Calculated work function and density of states near the Fermi level of films with (110) faces that contain tungsten

Listed below are 6 films with (110) faces that contain tungsten, each with its work function and density of states near the Fermi level, all calculated with LDA as implemented in VASP. These calculations start from structures that had already been relaxed with PBE.

| crystal | crystal structure | film | work function (eV) | DOS within 0.2 eV of the Fermi level (states/eV per atom) |
|---|---|---|---|---|
| TiW2(110) | C2/m | 7.8 Å | 4.15 | 1.12 |
| WSi2(110) | I4/mmm | 11.4 Å | 4.57 | 0.51 |
| WMoSi2Ge2(110) | P4mm | 9.3 Å | 4.60 | 0.62 |
| WMo(110) | CsCl type | 17.9 Å | 4.96 | 0.66 |
| W(110) | bcc | 6.8 Å | 5.10 | 0.94 |
| V3W2(110) | – | 11 Å, W at the surface | 5.29 | 1.09 |

At the extremes of the table are V3W2(110), whose work function of 5.29 eV is the largest work function listed, and TiW2(110), whose work function of 4.15 eV is the smallest work function. No clear relation between the work function and the density of states near the Fermi level is evident in this table.